The table lists the volume per atom and bulk modulus of 12 crystals of three elements, as calculated with PBE in CP2K 2026.2. PBE usually gives volumes slightly above the measured values. The densities are accordingly slightly too low.

| crystal | volume per atom (Å³) | bulk modulus (GPa) |
|---|---|---|
| LiGaTe2 (R3m) | 30.7 | 25 |
| Sn4Te3Se (Pm-3m) | 32.1 | 42 |
| In3Sb2P (I-4m2) | 33.2 | 43 |
| SnPb3S4 (P4/mmm) | 27.1 | 51 |
| Sc3AlC (Pm-3m) | 18.3 | 102 |
| WSiAs (P4/nmm) | 15.7 | 168 |
| MgTiO3 (cubic perovskite) | 11.4 | 181 |
| ZrHfO4 (I-4m2) | 14.2 | 181 |
| ReMoO6 (P4mm) | 13.7 | 183 |
| TiSiC2 (P-4m2) | 11.9 | 184 |
| TaNbP2 (P-6m2) | 16.0 | 193 |
| TaMo3C4 (Pm-3m) | 10.7 | 330 |

Among the crystals listed, In3Sb2P has the largest volume per atom, at 33.2 Å³, and TaMo3C4 the smallest, at 10.7 Å³. The bulk modulus is mostly lower where the volume per atom is larger. This tendency is not followed by TaNbP2 and MgTiO3. Although TaNbP2 has the larger volume per atom (16.0 Å³ against 11.4 Å³), its bulk modulus is higher (193 GPa against 181 GPa). A mean volume per atom of 13.1 Å³ is found for the 3 crystals that contain oxygen, compared with 21.7 Å³ for the remainder.